## Density, formation energy and volume per atom of selected crystals of space group Cmcm that contain oxygen

For 14 crystals of space group Cmcm that contain oxygen I calculated density, formation energy and volume per atom with SevenNet-0. The runs were done in SevenNet, and the results are in the table. Mean atomic mass comes from the formula alone, not from the calculations.

```
crystal   density (g/cm³)  mean atomic mass (u)  formation energy (eV/atom)  volume per atom (Å³)
MgSiO3                4.0                    20                      -2.589                  8.38
ZnAl2O4               4.8                    26                      -2.491                  9.00
ZrAl2O5               4.0                    28                      -3.094                 11.56
Al2SnO5               4.6                    32                      -2.468                 11.33
CdAl2O4               5.6                    33                      -2.386                  9.79
CuSeO4                4.5                    34                      -0.571                 12.65
SrZnO2                5.4                    46                      -2.112                 14.33
SrRuO3                6.3                    47                      -1.768                 12.51
BiPO4                 6.1                    51                      -2.000                 13.85
TaSbO5                4.8                    55                      -1.956                 19.01
CaIrO3                8.0                    56                      -1.711                 11.67
Ca4BiSbO              4.5                    72                      -1.588                 26.57
HgPbO3               10.2                    91                      -0.595                 14.83
CsAuO                 6.1                   115                      -0.863                 31.59
```

The formation energy of CuSeO4 is the highest in the set (-0.571 eV/atom), and that of ZrAl2O5 is the lowest (-3.094 eV/atom). Sorting by mean atomic mass roughly sorts by formation energy as well, with a higher mean atomic mass usually meaning a higher formation energy. Compare TaSbO5 with CuSeO4: mean atomic mass 55 u against 34 u, so TaSbO5 has the higher mean atomic mass. Its formation energy, -1.956 eV/atom, is still lower than the -0.571 eV/atom of CuSeO4. 4 of the crystals contain aluminium. Their mean formation energy is -2.610 eV/atom, compared with -1.575 eV/atom for the rest.